### Table of effective electron mass, effective hole mass and band gap for crystals that contain silicon

For 10 crystals that contain silicon we computed the effective electron mass, effective hole mass and band gap at the mBJ level in VASP. The results are given in the following table. The geometries come from an earlier relaxation with r2SCAN.

```
crystal     structure  electron mass (mₑ)  hole mass (mₑ)  band gap (eV)
CdAgAuSiS4        I-4                0.26             1.1            1.6
Ca6Si2SO         C2/m                0.34             0.3            1.0
SnSiO4         I4_1md                0.35             1.6            4.2
CaAg2SiS4        I222                0.38             0.5            1.6
MgSiAs2         I-42d                0.38             0.3            1.9
SiGeO4         P2_1/c                0.41             1.5            4.9
CdSi2SnO7          C2                0.46             1.9            4.8
SiCO4          I4_1md                0.49             2.6            6.7
ZrSiGeSnO8       Pmmm                0.53             3.0            2.7
ZrSi5Ge2C4         R3                1.25             0.5            1.0
```

The 6 crystals that contain oxygen have a mean effective hole mass of 1.8 mₑ, compared with 0.6 mₑ for the others. As a rule of thumb for this table, the larger the effective hole mass, the larger the band gap, although the trend is not strict. One exception is ZrSiGeSnO8 compared with SiGeO4: ZrSiGeSnO8 has the larger effective hole mass of the two (3.0 mₑ against 1.5 mₑ), yet its band gap is smaller (2.7 eV against 4.9 eV).